Calculations with LDA in VASP give the effective hole mass, effective electron mass and minimum direct gap for the 7 crystals that contain fluorine in the table below. The atomic positions and cell shapes come from an earlier relaxation with PBEsol. Note the difference in origin: the mean atomic mass follows from the formula, while the other values were calculated.

| crystal | structure | hole mass (mₑ) | mean atomic mass (u) | electron mass (mₑ) | minimum direct gap (eV) |
|---|---|---|---|---|---|
| TlHClF | Ima2 | 0.95 | 64.96 | 0.383 | 2.6 |
| Ba3Y2O5F2 | I4/mmm | 1.08 | 58.98 | 0.449 | 3.6 |
| RbBe2BO3F2 | R32 | 2.49 | 22.26 | 0.542 | 5.8 |
| LaOF | R-3m | 2.15 | 57.97 | 1.651 | 4.2 |
| Ba3In2O5F2 | I4/mmm | 0.78 | 63.30 | 0.323 | 2.6 |
| Ba3Sc2O5F2 | I4/mmm | 1.88 | 51.66 | 0.631 | 4.1 |
| YOF | R-3m | 2.65 | 41.30 | 1.335 | 4.9 |

In most of the table, the effective hole mass grows with the minimum direct gap, so that a larger minimum direct gap tends to come with a larger effective hole mass. RbBe2BO3F2 and YOF go against the tendency. Although the minimum direct gap of RbBe2BO3F2 is larger (5.8 eV versus 4.9 eV), its effective hole mass is smaller than that of YOF (2.49 mₑ versus 2.65 mₑ).

Of all the crystals in the table, YOF has the largest effective hole mass, 2.65 mₑ, and Ba3In2O5F2 the smallest, 0.78 mₑ. The 3 crystals that contain barium have a mean effective hole mass of 1.25 mₑ, the others one of 2.06 mₑ.